### Comparison of maximum atomic spin moment and maximum gap near the Fermi level across point defects in crystals that contain hydrogen

For 6 point defects in crystals that contain hydrogen, we calculated the maximum atomic spin moment and maximum gap near the Fermi level with r2SCAN in the unnamed plane-wave code, and the results are collected below. The geometries used here come from an earlier relaxation with PBE.

| crystal | crystal structure | defect | max. spin moment of an atom (μB) | max. gap near the Fermi level (eV) |
|---|---|---|---|---|
| RbNaH2O2 | Pm | P-doped, +1% biaxial strain in the (001) plane, cell of 36 atoms | 0.1 | 1.46 |
| Sc2P3H3O9 | P6_3/m | Sc vacancy, cell of 33 atoms | 0.4 | 4.49 |
| KNaH2S2 | Pm | H vacancy (site 2 of 2), cell of 35 atoms | 0.7 | 2.77 |
| Y2P3H6F3 | P321 | H vacancy, cell of 41 atoms | 0.1 | 1.77 |
| Al2P3H3O9 | P6_3/m | Cl-doped, cell of 34 atoms | 0.1 | 2.46 |
| AgHF2 | R-3m | F vacancy, cell of 51 atoms | 0.1 | 1.22 |

In this set, the F vacancy in AgHF2 has the smallest maximum gap near the Fermi level, at 1.22 eV, and the Sc vacancy in Sc2P3H3O9 the largest maximum gap near the Fermi level, at 4.49 eV. A larger maximum atomic spin moment tends to go with a larger maximum gap near the Fermi level, although not in every case. Comparing the H vacancy in KNaH2S2 and the Sc vacancy in Sc2P3H3O9 shows an exception. The maximum atomic spin moment is larger for the H vacancy in KNaH2S2 (0.7 μB) than for the Sc vacancy in Sc2P3H3O9 (0.4 μB). The maximum gap near the Fermi level, however, is smaller for the H vacancy in KNaH2S2 (2.77 eV) than for the Sc vacancy in Sc2P3H3O9 (4.49 eV). Taking only the 3 crystals that contain phosphorus, the mean maximum gap near the Fermi level is 2.91 eV. For the others it is 1.82 eV.